Calculated mean nearest-neighbour distance and shear modulus of crystals of four elements

Below are calculated values of the mean nearest-neighbour distance and shear modulus for 14 crystals of four elements. The method is SevenNet-l3i5, and the program is SevenNet 0.13.0.

| crystal | structure | mean nearest-neighbour distance (Å) | shear modulus (GPa) |
|---|---|---|---|
| TaNbW2Mo2 | Aem2 | 2.729 | 57 |
| NiCuAgSn | Pmn2_1 | 2.625 | 26 |
| Ba3CdP2O | P4/mmm | 2.579 | 13 |
| CoNiCuPt | Pmmm | 2.577 | 74 |
| Al4CoCu2Rh | P4/mmm | 2.536 | 27 |
| LuFe6Si3Ge3 | P-6m2 | 2.454 | 73 |
| AlGa6As4P3 | R3m | 2.423 | 33 |
| Ba3Zr2HfO9 | P4/mmm | 2.287 | 92 |
| Ti2WMoC4 | C2/m | 2.169 | 139 |
| ZrHfSn2O8 | P-1 | 2.091 | 84 |
| CdPbSb4O12 | P-31m | 2.073 | 42 |
| RbTeSeO6 | Imma | 2.050 | 69 |
| Mg2FeNiF8 | Immm | 2.015 | 39 |
| SiGePb2O8 | I-4 | 1.817 | 27 |

For these crystals, the mean nearest-neighbour distance and the shear modulus appear unrelated. The shear modulus of Ti2WMoC4 is 139 GPa, the highest in the table. The shear modulus of Ba3CdP2O is 13 GPa, the lowest.